Shown below are 11 crystals of four elements with their mean nearest-neighbour distance and Young's modulus. All values were calculated with PET-OMat-S using UPET.

<table>
<tr><th>crystal</th><th>structure</th><th>mean nearest-neighbour distance (Å)</th><th>Young's modulus (GPa)</th></tr>
<tr><td>Fe2CoNiPd2</td><td>Amm2</td><td>2.570</td><td>191</td></tr>
<tr><td>Ta2WCN2</td><td>P-6m2</td><td>2.202</td><td>484</td></tr>
<tr><td>TiTaSi3Ge</td><td>C2</td><td>2.577</td><td>261</td></tr>
<tr><td>Li2AlPTe</td><td>P4/mmm</td><td>2.542</td><td>56</td></tr>
<tr><td>Na3SbSe3S</td><td>R3m</td><td>2.622</td><td>18</td></tr>
<tr><td>BaHfTi2O6</td><td>P4/mmm</td><td>2.089</td><td>79</td></tr>
<tr><td>CoRu5Si2Ge</td><td>Amm2</td><td>2.358</td><td>234</td></tr>
<tr><td>HfTiCuP3</td><td>Pmm2</td><td>2.533</td><td>75</td></tr>
<tr><td>CoRuSiGe</td><td>P2_1</td><td>2.355</td><td>200</td></tr>
<tr><td>Ti2NbVO8</td><td>Cmm2</td><td>1.928</td><td>157</td></tr>
<tr><td>ScMnCoMo</td><td>P4mm</td><td>2.586</td><td>171</td></tr>
</table>

No consistent pattern links the mean nearest-neighbour distance to the Young's modulus in these data. The mean nearest-neighbour distance ranges from 1.928 Å for Ti2NbVO8 to 2.622 Å for Na3SbSe3S.